# Results for films with (111) faces that contain tin: ionisation energy and minimum direct gap

Calculated ionisation energy and minimum direct gap are given for 7 films with (111) faces that contain tin. The calculations used r2SCAN and were run in VASP 6.6.1.

| crystal | crystal structure | film | ionisation energy (eV) | minimum direct gap (eV) |
|---|---|---|---|---|
| Mg2Sn(111) | antifluorite | 15.7 Å | 3.4 | 1.3 |
| Sn(111) | diamond | 11.3 Å, H-capped | 4.7 | 0.3 |
| Cs2SnI6(111) | Fm-3m | 6.7 Å | 6.0 | 1.0 |
| Cs2SnBr6(111) | Fm-3m | 18.7 Å | 6.5 | 2.0 |
| Rb2SnBr6(111) | Fm-3m | 6.1 Å | 6.7 | 2.2 |
| Cs2SnCl6(111) | Fm-3m | 11.9 Å | 7.1 | 3.4 |
| Rb2SnCl6(111) | Fm-3m | 5.8 Å | 7.2 | 3.5 |

The minimum direct gap ranges from 0.3 eV for Sn(111) to 3.5 eV for Rb2SnCl6(111). There is a tendency for the minimum direct gap to be larger in crystals whose ionisation energy is higher, with some exceptions. The tendency does not hold for Sn(111) compared with Mg2Sn(111). With a higher ionisation energy (4.7 eV, against 3.4 eV for Mg2Sn(111)), Sn(111) has a smaller minimum direct gap, 0.3 eV against 1.3 eV.